Calculated volume per atom and density for crystals of space group P4/mmm that contain antimony

Using MACE at the MACE-MPA-0 level, we have calculated the volume per atom and density of 13 crystals of space group P4/mmm that contain antimony, and the table below sets them side by side. The mean atomic mass listed in the table follows from the formula of each crystal and does not depend on the calculations.

| crystal | volume per atom (Å³) | density (g/cm³) | mean atomic mass (u) |
|---|---|---|---|
| InPb2SbO6 | 14.39 | 8.62 | 74.7 |
| Ba2BiSbO6 | 16.58 | 7.02 | 70.1 |
| NbSb2O3 | 15.34 | 6.94 | 64.1 |
| Ba2GaSbO6 | 13.88 | 6.73 | 56.2 |
| CdSb | 29.18 | 6.66 | 117.1 |
| InSb2BrO4 | 16.04 | 6.50 | 62.8 |
| Ba2SbAsO6 | 14.84 | 6.35 | 56.7 |
| Sr2GaSbO6 | 12.89 | 5.96 | 46.3 |
| Ca2GaSbO6 | 12.35 | 4.94 | 36.8 |
| NaCa2Sb3O10 | 14.49 | 4.50 | 39.3 |
| Li6BiSb | 18.29 | 4.23 | 46.5 |
| Mg4PbSb2P2 | 27.36 | 4.11 | 67.8 |
| Li3Sb | 18.72 | 3.16 | 35.6 |

In the table, InPb2SbO6 has the highest density and Li3Sb the lowest, with values of 8.62 g/cm³ and 3.16 g/cm³ respectively. The table suggests that the mean atomic mass generally follows the density: crystals whose density is higher mostly have a mean atomic mass that is higher too. The tendency does not hold for Ba2GaSbO6 and Mg4PbSb2P2. With a higher density (6.73 g/cm³ against 4.11 g/cm³), Ba2GaSbO6 still has a lower mean atomic mass (56.2 u against 67.8 u). The atoms of Mg4PbSb2P2 occupy more room than those of Ba2GaSbO6, at 27.36 Å³ per atom against 13.88 Å³. Because density equals mean atomic mass divided by volume per atom, this is why Mg4PbSb2P2 is less dense even though its atoms are heavier. We see the same kind of departure in Ba2BiSbO6 and CdSb. Of the two, Ba2BiSbO6 has the higher density, with 7.02 g/cm³ against 6.66 g/cm³ for CdSb, and yet the mean atomic mass of Ba2BiSbO6, 70.1 u, is lower than that of CdSb, 117.1 u. Although the atoms of CdSb are heavier, it is the less dense of the two, because they take up more room: 29.18 Å³ per atom against 16.58 Å³ for Ba2BiSbO6. Since density is the mean atomic mass divided by the volume per atom, this larger volume accounts for the result. Along Ca2GaSbO6 4.94 g/cm³, Sr2GaSbO6 5.96 g/cm³, Ba2GaSbO6 6.73 g/cm³, where only one element changes and it descends its group, the density increases at every step. With 6.73 g/cm³ and 6.66 g/cm³, Ba2GaSbO6 and CdSb hardly differ in density, and yet the mean atomic mass of Ba2GaSbO6, 56.2 u, is clearly distinct from that of CdSb, 117.1 u. Averaging over the 9 crystals that contain oxygen, we obtain a density of 6.40 g/cm³, whereas the rest of the table gives 4.54 g/cm³.